Longitudinal speed of sound, Debye temperature and net spin moment per atom of crystals that contain antimony

For 9 crystals that contain antimony, we calculated the longitudinal speed of sound, Debye temperature and net spin moment per atom with PBEsol as implemented in the unnamed code.

| crystal | longitudinal speed of sound (km/s) | elastic Debye temperature (K) | net moment per atom (μB) |
|---|---|---|---|
| SrEuMg4Sb4 (P2/m) | 4.080 | 260 | 0.7 |
| MnPdSb (half-Heusler) | 4.223 | 223 | 1.3 |
| Gd4BiSbO4 (P4/mmm) | 3.764 | 252 | 2.8 |
| GdSb (rock salt) | 3.712 | 227 | 3.5 |
| FeSb3 (Im-3) | 4.532 | 293 | 0.2 |
| MnPtSb (half-Heusler) | 4.025 | 216 | 1.3 |
| CrSbO3 (R3c) | 5.337 | 448 | 0.0 |
| Gd4BiSbN4 (P4/mmm) | 2.913 | 182 | 2.5 |
| TiCrSb2 (P-3m1) | 4.884 | 331 | 0.5 |

GdSb shows the largest net spin moment per atom, 3.5 μB. At the other end, CrSbO3 has the smallest net spin moment per atom, 0.0 μB. On the whole, the net spin moment per atom and the longitudinal speed of sound move in opposite directions, with a larger net spin moment per atom mostly matching a lower longitudinal speed of sound. The tendency does not hold for MnPdSb and SrEuMg4Sb4. Although MnPdSb has a larger net spin moment per atom, 1.3 μB compared with 0.7 μB, its longitudinal speed of sound of 4.223 km/s is higher than the 4.080 km/s of SrEuMg4Sb4. The mean net spin moment per atom is 2.9 μB among the 3 crystals that contain gadolinium and 0.7 μB among the others.